We ran SevenNet-0 calculations in SevenNet 0.13.0 on 12 crystals that contain indium and collected their density and volume per atom in the table below. We list the mean atomic mass for reference only, since it comes from the formula and not from the calculations.

```json
[
  {"crystal": "Lu2InNi2 (P4/mbm)", "mean atomic mass (u)": 116.4, "density (g/cm³)": 10.192, "volume per atom (Å³)": 19.0},
  {"crystal": "In2NiCuAg4 (Pmm2)", "mean atomic mass (u)": 97.9, "density (g/cm³)": 9.489, "volume per atom (Å³)": 17.1},
  {"crystal": "InCu3 (Cu3Au type)", "mean atomic mass (u)": 76.4, "density (g/cm³)": 8.809, "volume per atom (Å³)": 14.4},
  {"crystal": "In3Ag (I4/mmm)", "mean atomic mass (u)": 113.1, "density (g/cm³)": 7.635, "volume per atom (Å³)": 24.6},
  {"crystal": "Sc2GaIn3N6 (P4mm)", "mean atomic mass (u)": 49.0, "density (g/cm³)": 6.737, "volume per atom (Å³)": 12.1},
  {"crystal": "GaInN2 (P3m1)", "mean atomic mass (u)": 53.1, "density (g/cm³)": 6.364, "volume per atom (Å³)": 13.9},
  {"crystal": "ScAlIn2N4 (Pmm2)", "mean atomic mass (u)": 44.7, "density (g/cm³)": 6.355, "volume per atom (Å³)": 11.7},
  {"crystal": "Sc2InNi2 (P4/mbm)", "mean atomic mass (u)": 64.4, "density (g/cm³)": 6.225, "volume per atom (Å³)": 17.2},
  {"crystal": "InSnBrO3 (Pmmm)", "mean atomic mass (u)": 60.2, "density (g/cm³)": 6.038, "volume per atom (Å³)": 16.6},
  {"crystal": "InGe2SbTe5 (Cm)", "mean atomic mass (u)": 113.3, "density (g/cm³)": 5.835, "volume per atom (Å³)": 32.2},
  {"crystal": "GaInSbAs (Pm)", "mean atomic mass (u)": 95.3, "density (g/cm³)": 5.301, "volume per atom (Å³)": 29.9},
  {"crystal": "GaIn3P4 (P3m1)", "mean atomic mass (u)": 67.3, "density (g/cm³)": 4.472, "volume per atom (Å³)": 25.0}
]
```

The volume per atom ranges from 11.7 Å³ for ScAlIn2N4 up to 32.2 Å³ for InGe2SbTe5. If you sort by volume per atom, you will see the mean atomic mass climb along with it for most of the crystals, though not for every one.

An exception to watch for is GaInSbAs. Its volume per atom of 29.9 Å³ is above the 19.0 Å³ of Lu2InNi2, and still its mean atomic mass (95.3 u) is lower than that of Lu2InNi2 (116.4 u). The volume per atom barely differs between In3Ag (24.6 Å³) and GaIn3P4 (25.0 Å³). The mean atomic mass does: 113.1 u against 67.3 u. For the 3 entries that contain nitrogen, the mean volume per atom comes to 12.6 Å³. For all other entries it is 21.8 Å³.